**Density and volume per atom of crystals of space group P4/mmm that contain oxygen**

Using VASP with PBEsol, the density and volume per atom were calculated for 17 crystals of space group P4/mmm that contain oxygen, and the results are collected in the table below. The column with the mean atomic mass follows from the formula alone and is not a calculated result.

```
crystal,mean atomic mass (u),density (g/cm³),volume per atom (Å³)
LiMg14FeO16,20.6,3.68,9.302
K2NbVO6,31.8,4.47,11.819
Mg2CdFeO4,35.1,5.01,11.626
SrZrTi2O6,37.1,5.40,11.390
Sr2VCoO6,38.1,5.78,10.941
Mg3HfSn2O9,42.2,5.45,12.848
Ca6GeSnO2,46.4,3.65,21.129
BaNb2O6,46.6,5.52,14.008
Sr2NbSnO6,48.3,5.99,13.383
LiHf2AlO6,48.7,6.33,12.764
BaNdV2O5,51.5,7.03,12.168
Ba2FeSnO6,54.5,6.90,13.116
Sr2TaInO6,56.7,6.88,13.692
Ba2TaFeO6,60.7,7.69,13.120
Ba2YBiO6,66.9,7.02,15.810
TiPb3O6,76.5,9.33,13.617
HgPdPb2O4,98.2,9.22,17.672
```

Crystals with a larger volume per atom mostly have a higher mean atomic mass as well, although this is a tendency and not a strict rule. Ca6GeSnO2 departs from this tendency: its volume per atom is larger than that of Ba2TaFeO6 (21.129 Å³ against 13.120 Å³), yet its mean atomic mass is lower (46.4 u against 60.7 u). Among these crystals, the volume per atom is largest for Ca6GeSnO2 (21.129 Å³) and smallest for LiMg14FeO16 (9.302 Å³).